### Shear modulus, bulk modulus and band gap, calculated for crystals that contain indium

Calculated with PBE in VASP 6.6.1, the shear modulus, bulk modulus and band gap of 6 crystals that contain indium are listed here.

| crystal | structure | shear modulus (GPa) | bulk modulus (GPa) | band gap (eV) |
|---|---|---|---|---|
| Sc4InN5 | I4/mmm | 133.8 | 189 | 0.24 |
| InAg3 | P-6m2 | 19.5 | 72 | 0.00 |
| AlGaIn2Sb4 | Pmm2 | 22.8 | 41 | 0.00 |
| GaInPt | half-Heusler | 21.4 | 95 | 0.00 |
| Al3InSb2AsP | Pmm2 | 31.4 | 56 | 0.47 |
| Al3GaIn2P6 | P31m | 40.6 | 73 | 1.55 |

Band gap and shear modulus tend to rise together in this table. An exception is Al3InSb2AsP. Its band gap, 0.47 eV, is larger than that of Sc4InN5, 0.24 eV, but its shear modulus, 31.4 GPa, is lower than the 133.8 GPa of Sc4InN5. Mean band gap: 0.67 eV for the 3 crystals that contain aluminium, 0.08 eV for the others.